Crystals of space group R3m, with calculated Poisson's ratio, elastic constant C33 and estimated Vickers hardness

Calculations with SevenNet-l3i5 in SevenNet gave the Poisson's ratio, elastic constant C33 and estimated Vickers hardness shown here. The table contains 12 crystals of space group R3m.

| crystal | Poisson's ratio | C33 (GPa) | estimated Vickers hardness (GPa) |
|---|---|---|---|
| Si7GeC8 | 0.2471 | 441.6 | 18.9 |
| AlBN2 | 0.3264 | 636.4 | 14.9 |
| Ga2In3AsP4 | 0.2540 | 115.7 | 5.3 |
| Si3Ge7 | 0.2942 | 118.5 | 5.1 |
| AlBAs2 | 0.3018 | 169.5 | 5.0 |
| Al4Sb2AsP | 0.3039 | 105.3 | 3.9 |
| Ga4Sb2AsP | 0.2868 | 89.2 | 3.7 |
| Al2SbAs | 0.3183 | 100.7 | 3.5 |
| GaIn3As2N2 | 0.3691 | 142.5 | 3.2 |
| Si3Sn7 | 0.3270 | 74.2 | 2.5 |
| AlGaIn2Sb4 | 0.3189 | 58.7 | 2.2 |
| AlIn4Sb5 | 0.3471 | 59.8 | 2.0 |

Among these crystals, the Poisson's ratio is highest for GaIn3As2N2 (0.3691). It is lowest for Si7GeC8 (0.2471). A higher Poisson's ratio tends to go with a lower estimated Vickers hardness. The rule does not hold for every pair. Against the trend, the estimated Vickers hardness of AlBN2 is higher than that of Ga4Sb2AsP, at 14.9 GPa against 3.7 GPa. This holds although the Poisson's ratio of AlBN2 is higher, at 0.3264 against 0.2868. Among the crystals, 3 contain phosphorus. Their mean Poisson's ratio is 0.2816, against 0.3167 for the rest.